### Data on films that contain niobium: density of states near the Fermi level and work function

The table below gives the density of states near the Fermi level and work function of 8 films that contain niobium, calculated with PBE in CP2K 2026.2. Before these calculations, the crystal structures were relaxed with PBEsol.

<table>
<tr><th>crystal</th><th>crystal structure</th><th>film</th><th>DOS within 0.2 eV of the Fermi level (states/eV per atom)</th><th>work function (eV)</th></tr>
<tr><td>Ta3Nb2C5(010)</td><td>Immm</td><td>8.9 Å</td><td>0.3</td><td>3.72</td></tr>
<tr><td>HfNb2CN2(001)</td><td>Immm</td><td>18.8 Å</td><td>0.4</td><td>3.26</td></tr>
<tr><td>Ti2NbN3(001)</td><td>I4/mmm</td><td>19.2 Å</td><td>0.4</td><td>3.21</td></tr>
<tr><td>NbMoSi4(0001)</td><td>–</td><td>9 Å, Mo at the surface</td><td>0.6</td><td>4.45</td></tr>
<tr><td>NbSn2(010)</td><td>Fddd</td><td>4.9 Å</td><td>0.7</td><td>4.09</td></tr>
<tr><td>Nb5Te4(001)</td><td>I4/m</td><td>3.6 Å</td><td>0.7</td><td>4.00</td></tr>
<tr><td>Ta5Nb(100)</td><td>P2/m</td><td>8.5 Å</td><td>1.3</td><td>3.90</td></tr>
<tr><td>TaNb3Mo2(11-20)</td><td>P-3m1</td><td>4.6 Å</td><td>1.3</td><td>4.51</td></tr>
</table>

Of the crystals listed, TaNb3Mo2(11-20) has the largest work function (4.51 eV) and Ti2NbN3(001) the smallest work function (3.21 eV). The work functions and densities of states near the Fermi level broadly rise together: crystals with a larger work function mostly show a higher density of states near the Fermi level. The tendency does not hold for NbMoSi4(0001) and Ta5Nb(100). Here the crystal with the larger work function, NbMoSi4(0001) (4.45 eV against 3.90 eV), has the lower density of states near the Fermi level (0.6 states/eV per atom against 1.3 states/eV per atom).